Scope: 10 crystals that contain manganese. Quantities: band gap on the k-point mesh and maximum atomic spin moment. Method: PBE+U, run in VASP. Zero stands for any gap under 0.1 eV. The column for mean atomic mass follows directly from each formula and involves no calculation of the crystal.

```
crystal,structure,gap on the k-point mesh (eV),mean atomic mass (u),max. spin moment of an atom (μB)
CsNaMnO2,Cccm,1.79,48.6,4.48
Na11Li3Mn2O9,P3,0.90,21.1,4.53
Rb4MnNi3F12,R-3m,4.46,40.0,4.66
CaMnCO5,Cm,0.00,23.4,3.60
BaMn2Ge2O7,Cmcm,2.29,42.0,4.58
CsMnCoF5,Imma,1.74,42.7,4.67
MnCo4O5,P3m1,0.38,37.1,4.54
Rb5Mn2FeO6,I-42d,0.96,49.2,4.41
KMnP3O9,P-6c2,4.34,23.6,4.67
LiMnF3,P6_322,4.48,23.8,4.68
```

Crystals with a larger band gap on the k-point mesh mostly have a larger maximum atomic spin moment as well. The tendency does not hold for CsNaMnO2 and MnCo4O5. Although CsNaMnO2 has the larger band gap on the k-point mesh, 1.79 eV against 0.38 eV, its maximum atomic spin moment of 4.48 μB is smaller than the 4.54 μB of MnCo4O5. The maximum atomic spin moment is largest for LiMnF3, at 4.68 μB, and smallest for CaMnCO5, at 3.60 μB.